# Minimum optical phonon frequency and formation energy of crystals that contain caesium

This memo covers 8 crystals that contain caesium. Their minimum optical phonon frequency and formation energy come from PET-MAD-S 1.6 calculations run in UPET and are given in the table that follows.

| crystal | structure | min. optical phonon at Γ (cm⁻¹) | formation energy (eV/atom) |
|---|---|---|---|
| CsAlH4 | Cmc2_1 | -344.13 | -0.206 |
| CsAlH4 | Pnma | 30.85 | -0.271 |
| Cs2S3 | Cmc2_1 | 32.40 | -1.028 |
| Cs2HgGeBr6 | P4/mmm | -102.19 | -1.327 |
| Cs2AuPdF6 | Fm-3m | 62.88 | -2.010 |
| Cs2CuPdF6 | Fm-3m | -225.12 | -2.180 |
| CsRbYTlCl6 | F-43m | -63.19 | -2.229 |
| CsRbPb2F6 | P4/mmm | -64.71 | -2.700 |

The minimum optical phonon frequency and the formation energy of these crystals do not follow each other in any clear way. For the 3 crystals that contain fluorine, the mean formation energy comes to -2.297 eV/atom. For all others it comes to -1.012 eV/atom.

Negative entries in the frequency table are the usual shorthand for imaginary phonon frequencies. Any structure that shows one is not stable in this form.